### Calcium-doped crystals compared by substitution energy and change in volume per atom

The table lists the substitution energy and change in volume per atom of 11 calcium-doped crystals, calculated with HSE06 in the unnamed plane-wave code.

| crystal | crystal structure | defect | substitution energy (eV) | change in volume (%) |
|---|---|---|---|---|
| BaTiO3 | R3m | Ca-doped, cell of 45 atoms | 0.221 | -1.4 |
| CdS | wurtzite | Ca-doped, cell of 36 atoms | -2.444 | 1.1 |
| WSi2 | I4/mmm | Ca-doped, cell of 27 atoms | 4.228 | 3.4 |
| SrPt2Si | P6_222 | Ca-doped, cell of 36 atoms | -0.072 | -0.5 |
| MgIn7 | Fm-3m | Ca-doped, cell of 32 atoms | -1.069 | 0.8 |
| Sr6TaO8 | Fm-3m | Ca-doped, cell of 30 atoms | -0.149 | -1.3 |
| IrO2 | P4_2/mnm | Ca-doped, cell of 24 atoms | -2.313 | 3.9 |
| YP5 | P2_1/m | Ca-doped, cell of 36 atoms | 1.886 | 0.4 |
| Ba2Nb5O9 | P4/mmm | Ca-doped, cell of 32 atoms | 0.817 | -1.1 |
| BaSi2 | P6/mmm | Ca-doped, cell of 36 atoms | 0.530 | -1.3 |
| YB4 | P4/mbm | Ca-doped, cell of 40 atoms | 1.260 | 0.4 |

The substitution energy is highest for Ca-doped WSi2, at 4.228 eV, and lowest for Ca-doped CdS, at -2.444 eV. These data show no clear trend of substitution energy with change in volume per atom.